The following table holds calculated values of the volume per atom, elastic constant C44 and density for 7 crystals of space group I-4m2. The calculations were done with PET-OMAD-S+D3(BJ) in UPET.

```
crystal      volume per atom (Å³)  C44 (GPa)  density (g/cm³)
AlGa2Sb3                    27.74         37            5.305
Ga4InSb3As2                 26.29         32            5.740
Al2GaSbAs2                  24.07         44            4.545
Al2BSb2As                   22.43         47            4.728
AlGa2As3                    22.10         50            4.899
AlGa2P3                     19.69         58            3.645
AlGa2N3                     10.89        148            5.299
```

The highest elastic constant C44 in the table is found for AlGa2N3 (148 GPa), and the lowest for Ga4InSb3As2 (32 GPa). A tendency can be seen for the volume per atom to be smaller where the elastic constant C44 is higher. An exception is seen with AlGa2Sb3 and Ga4InSb3As2: AlGa2Sb3 has the higher elastic constant C44 (37 GPa against 32 GPa), yet its volume per atom (27.74 Å³) is larger than that of Ga4InSb3As2 (26.29 Å³). Averaged over the 4 crystals that contain antimony, the elastic constant C44 comes to 40 GPa. The other crystals give a mean of 85 GPa.